Listed below are the work function and density of states near the Fermi level of 7 films that contain oxygen. All values were obtained from HISS calculations in the unnamed plane-wave code. Structural relaxation was carried out beforehand with r2SCAN.

| crystal | crystal structure | film | work function (eV) | DOS within 0.2 eV of the Fermi level (states/eV per atom) |
|---|---|---|---|---|
| LaTiO3(100) | Pnma | 8.4 Å | 2.968 | 0.344 |
| Ti4CO(110) | I4_1md | 7.4 Å | 3.126 | 0.508 |
| ZrO(10-10) | P-62m | 12.1 Å | 3.706 | 0.329 |
| Sr2Cu3O5(100) | Cmmm | 5.8 Å | 4.181 | 0.191 |
| TaMoO4(100) | Cmmm | 10.4 Å | 4.344 | 0.271 |
| AlWO4(010) | P2_1/c | 6.8 Å | 4.826 | 0.377 |
| Sr2AlO4(001) | I4/mmm | 18.7 Å | 5.134 | 0.745 |

The largest work function in the table is found for Sr2AlO4(001), with 5.134 eV. The smallest work function is that of LaTiO3(100), with 2.968 eV. The density of states near the Fermi level and the work function show no systematic relation here.